Volume per atom, density, maximum zone-centre phonon frequency without LO shift and shear modulus of crystals of four elements

For 9 crystals of four elements I calculated the volume per atom, density, maximum zone-centre phonon frequency without LO shift and shear modulus with PET-MAD-S 1.6+D3(BJ) in UPET. The results are in the table that follows.

| crystal | volume per atom (Å³) | density (g/cm³) | max. phonon at Γ, no LO shift (cm⁻¹) | shear modulus (GPa) |
|---|---|---|---|---|
| Na2ZrMoO6 (R3) | 11.9 | 4.581 | 886.69 | 57.85 |
| Al3SbAsP (Cm) | 23.7 | 3.603 | 414.25 | 36.94 |
| Al2Ga2InP5 (Cm) | 21.0 | 3.656 | 443.68 | 44.72 |
| W3MoSe2S6 (Imm2) | 18.6 | 7.411 | 428.92 | 30.60 |
| AlGa3TlSb5 (R3m) | 30.1 | 5.780 | 320.26 | 24.19 |
| In10SbAsP8 (Pm) | 26.4 | 5.006 | 336.97 | 27.69 |
| Lu2ScInN4 (I-4m2) | 12.4 | 9.447 | 506.92 | 139.31 |
| Ga6TeSe3S2 (Cm) | 24.4 | 4.807 | 324.60 | 19.28 |
| Bi2Sb4Te7Se2 (Cm) | 32.2 | 6.726 | 180.57 | 16.10 |

In general, a larger volume per atom goes with a lower maximum zone-centre phonon frequency without LO shift in this set, with some exceptions. Not every crystal fits. Compared with W3MoSe2S6, Al2Ga2InP5 has a larger volume per atom (21.0 Å³ versus 18.6 Å³) but a higher maximum zone-centre phonon frequency without LO shift (443.68 cm⁻¹ versus 428.92 cm⁻¹). Mean maximum zone-centre phonon frequency without LO shift: 313.01 cm⁻¹ for the 4 crystals that contain antimony, 518.16 cm⁻¹ for the others.